# Table of band gap, formation energy, mean nearest-neighbour distance and density for crystals that contain indium

Below are the band gap, formation energy, mean nearest-neighbour distance and density of 14 crystals that contain indium. None of these numbers are measured. They come from PW91 calculations done in GPAW.

| crystal | structure | band gap (eV) | formation energy (eV/atom) | mean nearest-neighbour distance (Å) | density (g/cm³) |
|---|---|---|---|---|---|
| AlInO3 | R3c | 2.371 | −2.2580 | 1.950 | 5.99 |
| ScInN2 | R-3m | 1.886 | −0.7931 | 2.281 | 6.41 |
| AlGaIn2O6 | P-6m2 | 1.600 | −2.0013 | 1.988 | 6.02 |
| Sr2InAgO4 | P4/mmm | 1.160 | −1.8148 | 2.208 | 5.31 |
| In2CdO4 | spinel | 0.952 | −1.4744 | 2.209 | 6.73 |
| Al2In2As3P | Amm2 | 0.677 | −0.3914 | 2.495 | 4.40 |
| AlInCu2O4 | P-3m1 | 0.668 | −1.5216 | 1.923 | 5.68 |
| ScInN2 | P4/mmm | 0.440 | −0.7583 | 2.294 | 6.38 |
| GaIn3Se4 | I-42m | 0.000 | −0.4792 | 2.706 | 5.46 |
| InCuO2 | P-6m2 | 0.000 | −0.8584 | 2.186 | 6.37 |
| InC | P6_3/mmc | 0.000 | 1.3491 | 2.231 | 6.38 |
| GaIn3SbAs3 | Amm2 | 0.000 | −0.1923 | 2.643 | 5.34 |
| AlGaIn2Se6 | P-6m2 | 0.000 | −0.4840 | 2.603 | 5.23 |
| InAgAuSb | P3m1 | 0.000 | −0.0995 | 2.846 | 9.47 |

The band gap and the formation energy broadly run in opposite directions here. A larger band gap usually means a lower formation energy, though not in every case. Al2In2As3P goes against this. Its band gap is larger than that of InCuO2 (0.677 eV against 0.000 eV), yet its formation energy is higher (−0.3914 eV/atom against −0.8584 eV/atom). The 6 crystals that contain oxygen have a mean band gap of 1.125 eV, while the rest average 0.375 eV.